# Crystals that contain germanium: Young's modulus and density

Below are PET-OMat-S results for 19 crystals that contain germanium. The calculations were run in UPET 0.3.1 and give the Young's modulus and density of each crystal.

| crystal | structure | Young's modulus (GPa) | density (g/cm³) |
|---|---|---|---|
| Ni3Pt3Si2Ge | I-4m2 | 134 | 11.20 |
| PtGeO2 | R-3m | 117 | 9.80 |
| Ti3Ta3SiGe2 | P-62m | 227 | 9.77 |
| CoPd5Si2Ge | Amm2 | 125 | 9.30 |
| WGeC2 | P3m1 | 182 | 9.11 |
| HfGeN2 | C2/m | 178 | 8.97 |
| Ni2PdPtSi3Ge | Pm | 166 | 8.53 |
| Co2NiPdGe4 | Pm | 143 | 8.39 |
| GdFe2Ge2 | I4/mmm | 134 | 8.34 |
| Pd8Si5Ge3 | Cm | 125 | 8.01 |
| Co2Ni6Si3Ge | P3m1 | 152 | 7.82 |
| Ni2PdRuSi2Ge2 | Pm | 171 | 7.78 |
| MnFeGe4 | I422 | 171 | 7.57 |
| Fe6Si3Ge2Sn | P3m1 | 193 | 6.70 |
| Ge6SnPbTe8 | Cm | 45 | 6.17 |
| CaRu2GeO6 | Fm-3m | 115 | 5.70 |
| K2Hg3Ge2Se8 | C2 | 15 | 5.07 |
| Si3GeSn2C4 | P3m1 | 205 | 4.99 |
| ZrSi3Ge2C2 | Pm | 160 | 4.66 |

The density of Ni3Pt3Si2Ge is the highest in this set, at 11.20 g/cm³. At the other end, ZrSi3Ge2C2 has a density of 4.66 g/cm³. Within this set, the density does not follow the Young's modulus in any evident way. PtGeO2 and CaRu2GeO6 are almost equal in Young's modulus. They are far apart in density: 9.80 g/cm³ against 5.70 g/cm³. Their values of Young's modulus are 117 GPa and 115 GPa.